The following table gives calculated values of maximum atomic spin moment and change in volume per atom for 7 aluminium-doped crystals. The calculations were carried out in VASP at the PBEsol level.

| crystal | crystal structure | defect | max. spin moment of an atom (μB) | change in volume (%) |
|---|---|---|---|---|
| Si2GeN4 | Cc | Al-doped, cell of 28 atoms | 0.084 | 1.485 |
| LiTaO3 | R3c | Al-doped, cell of 40 atoms | 0.435 | -1.054 |
| Ge3Sn3N8 | R-3m | Al-doped, cell of 28 atoms | 0.080 | 0.216 |
| MgTiO3 | R-3 | Al-doped, cell of 40 atoms | 0.131 | -1.168 |
| Mn2SiS4 | Pnma | Al-doped, cell of 28 atoms | 4.245 | -1.966 |
| ScTaFe2 | Heusler | Al-doped, cell of 32 atoms | 0.049 | 1.508 |
| FeSi | P2_13 | Al-doped, cell of 32 atoms | 0.121 | 0.584 |

At the upper end of the maximum atomic spin moment values stands Al-doped Mn2SiS4 with 4.245 μB, and at the lower end stands Al-doped ScTaFe2 with 0.049 μB. Crystals with a larger maximum atomic spin moment tend to have a smaller change in volume per atom, although the trend is not strict. Not all crystals follow the trend, as Al-doped Si2GeN4 and Al-doped Ge3Sn3N8 show. The maximum atomic spin moment is larger for Al-doped Si2GeN4 (0.084 μB versus 0.080 μB), but the change in volume per atom of Al-doped Si2GeN4, 1.485 %, is larger than that of Al-doped Ge3Sn3N8, 0.216 %. For the 3 crystals that contain silicon, the mean maximum atomic spin moment is 1.483 μB, and for all other crystals in the table it is 0.174 μB.